**Densities of states near the Fermi level of crystals of space group Pm**

Using VASP, the densities of states near the Fermi level of the 20 crystals of space group Pm collected in this table were computed with revTPSS. The geometries used here come from an earlier relaxation with r2SCAN. The column of mean atomic masses is derived from the formulas rather than computed.

| crystal | DOS within 0.2 eV of the Fermi level (states/eV per atom) | mean atomic mass (u) |
|---|---|---|
| NiPt2IrSi4 | 0.248 | 94.2 |
| LaTi3Si4 | 0.557 | 49.4 |
| CoPt3Si3Ge | 0.286 | 100.1 |
| Ni3PtSi4 | 0.277 | 60.4 |
| InAg | 0.307 | 111.3 |
| NiPd3Si3Ge | 0.288 | 66.9 |
| CoNiPt2Si4 | 0.295 | 77.5 |
| NiPt2RuSi4 | 0.361 | 82.8 |
| PdPt3Si3Ge | 0.252 | 106.1 |
| Ti2PdPtSi4 | 0.421 | 63.7 |
| ZrHf2TiSi4 | 0.264 | 76.1 |
| Pd3PtSi2Ge2 | 0.247 | 89.5 |
| NiRu3Si3Ge | 0.403 | 64.8 |
| NiPdPt2Si4 | 0.292 | 83.5 |
| Pt4Si3Ge | 0.237 | 117.2 |
| Pd3Pt2RuSi3 | 0.409 | 99.4 |
| Si7C | 0.075 | 26.1 |
| Pt2WMo | 0.751 | 167.5 |
| Pt4SiGe3 | 0.248 | 128.3 |
| NiIr3Si3Ge | 0.255 | 99.0 |

For these entries, knowing the density of states near the Fermi level does not allow the mean atomic mass to be judged in any clear way. It should be kept in mind that such calculations do not tell whether every one of these crystals can be made. Several exist only on paper.